Band gap, electron affinity, ionisation energy and maximum atomic spin moment of single layers

Using VASP 6.6.1 at the HSE06 level, we obtain the band gap, electron affinity, ionisation energy and maximum atomic spin moment for 6 single layers. The table below summarizes them. The crystal structures used here come from an earlier relaxation with r2SCAN+rVV10.

| crystal | band gap (eV) | electron affinity (eV) | ionisation energy (eV) | max. spin moment of an atom (μB) |
|---|---|---|---|---|
| CoCl2 | 4.1 | 4.02 | 8.15 | 2.677 |
| CrClO | 3.3 | 4.35 | 7.70 | 2.938 |
| CrCl3 | 4.0 | 4.46 | 8.50 | 3.005 |
| NiH2O2 | 3.0 | 1.20 | 4.18 | 1.726 |
| MnPS3 | 2.0 | 4.32 | 6.28 | 4.501 |
| CrSBr | 1.9 | 5.13 | 7.06 | 3.096 |

A higher ionisation energy tends to go with a larger band gap in this table. Compare CrSBr with NiH2O2. The ionisation energy of CrSBr is higher (7.06 eV against 4.18 eV), while its band gap is smaller (1.9 eV against 3.0 eV). Among these crystals, CrCl3 has the highest ionisation energy, 8.50 eV, and NiH2O2 the lowest, 4.18 eV. The 3 crystals that contain chlorine have a mean ionisation energy of 8.12 eV, the others one of 5.84 eV.